## Computed outward shift of the neighbours and maximum atomic spin moment for a set of point defects in crystals that contain sulfur

Listed below are 6 point defects in crystals that contain sulfur, each with its outward shift of the neighbours and maximum atomic spin moment as calculated with PBE+D3(BJ) in the unnamed code.

| crystal | crystal structure | defect | mean outward shift of neighbours (Å) | max. spin moment of an atom (μB) |
|---|---|---|---|---|
| VWS4 | P-6m2 | V-on-W antisite, cell of 24 atoms | -0.052 | 0.65 |
| VWSeS3 | P3m1 | S-on-W antisite, cell of 24 atoms | 0.050 | 0.60 |
| Hf3TiSe4S4 | P3m1 | Se vacancy (site 3 of 4), cell of 47 atoms | 0.248 | 0.46 |
| VMoTeS3 | P3m1 | S-on-Mo antisite, cell of 24 atoms | 0.115 | 0.44 |
| SnS2 | CdI2 type | Sn vacancy, +1.6% biaxial strain in the (0001) plane, cell of 26 atoms | -0.011 | 0.34 |
| VMoTe2S2 | P3m1 | V vacancy, cell of 23 atoms | -0.046 | 0.12 |

No clear connection between the maximum atomic spin moment and the outward shift of the neighbours appears in these data. Between the V-on-W antisite in VWS4 and the Se vacancy in Hf3TiSe4S4 lies the full spread in outward shift of the neighbours, from -0.052 Å to 0.248 Å.